# Basal-plane Drude plasma energy, lattice parameter a and c-axis product of resistivity and mean free path of crystals of space group R32

The calculations cover 10 crystals of space group R32. They were run with r2SCAN in the unnamed code. The table collects the resulting basal-plane Drude plasma energy, lattice parameter a and c-axis product of resistivity and mean free path. The mean atomic mass is not a calculated result. It follows directly from the formula.

| crystal | basal-plane Drude plasma energy (eV) | a (Å) | c-axis product of resistivity and mean free path (×10⁻¹⁶ Ω m²) | mean atomic mass (u) |
|---|---|---|---|---|
| InPd5 | 5.27 | 4.84 | 17.81 | 107.82 |
| InAu5 | 7.60 | 5.06 | 10.71 | 183.28 |
| IrRu5 | 7.70 | 4.69 | 4.38 | 116.26 |
| InAg5 | 7.08 | 5.07 | 11.46 | 109.03 |
| TiAl5 | 4.95 | 4.97 | 17.19 | 30.46 |
| AgAu5 | 8.29 | 5.00 | 10.28 | 182.12 |
| InCu5 | 7.66 | 4.57 | 7.57 | 72.09 |
| Au5Pd | 7.97 | 4.95 | 11.33 | 181.88 |
| Au5Sn | 6.86 | 5.13 | 15.74 | 183.93 |
| Al5W | 4.33 | 4.89 | 18.13 | 53.12 |

The basal-plane Drude plasma energy and the c-axis product of resistivity and mean free path tend to move in opposite directions. A higher basal-plane Drude plasma energy mostly comes with a smaller c-axis product of resistivity and mean free path. Compare AgAu5 with IrRu5. The basal-plane Drude plasma energy of AgAu5 is higher, 8.29 eV against 7.70 eV. But the c-axis product of resistivity and mean free path of AgAu5 is larger, 10.28 ×10⁻¹⁶ Ω m² against 4.38 ×10⁻¹⁶ Ω m². InAu5 and IrRu5 have nearly the same basal-plane Drude plasma energy: 7.60 eV and 7.70 eV. Their c-axis product of resistivity and mean free path differs clearly: 10.71 ×10⁻¹⁶ Ω m² against 4.38 ×10⁻¹⁶ Ω m².